Listed here are 8 crystals that contain antimony with their maximum zone-centre phonon frequency without LO shift and minimum optical phonon frequency, all calculated at the PET-OMat-S level using UPET.

| crystal | max. phonon at Γ, no LO shift (cm⁻¹) | min. optical phonon at Γ (cm⁻¹) |
|---|---|---|
| ErSbO4 (I-4m2) | 664.53 | 130.1 |
| Li2NbSbO6 (R-3) | 806.36 | 118.9 |
| LuMn2Sb2 (P-3m1) | 193.43 | 59.7 |
| Ca4Sb2O (I4/mmm) | 324.34 | 59.3 |
| MnFeSb (P-62m) | 264.48 | 52.7 |
| Pd12Sn3Sb (Pmm2) | 190.77 | 34.9 |
| Ag3Au3Sb2 (R3m) | 117.58 | −36.8 |
| GaGe2SbTe5 (Cm) | 201.01 | −101.0 |

The highest minimum optical phonon frequency belongs to ErSbO4 (130.1 cm⁻¹), the lowest minimum optical phonon frequency to GaGe2SbTe5 (−101.0 cm⁻¹). In most cases a crystal with a higher minimum optical phonon frequency also has a higher maximum zone-centre phonon frequency without LO shift. The tendency does not hold for LuMn2Sb2 against MnFeSb: the minimum optical phonon frequency is higher for LuMn2Sb2 (59.7 cm⁻¹ against 52.7 cm⁻¹), whereas its maximum zone-centre phonon frequency without LO shift is lower (193.43 cm⁻¹ against 264.48 cm⁻¹). Averaged over the 3 crystals that contain oxygen, the minimum optical phonon frequency is 102.8 cm⁻¹. For the others it is 1.9 cm⁻¹.

A negative frequency in this table marks an imaginary phonon mode, and a structure with one is not stable in this form.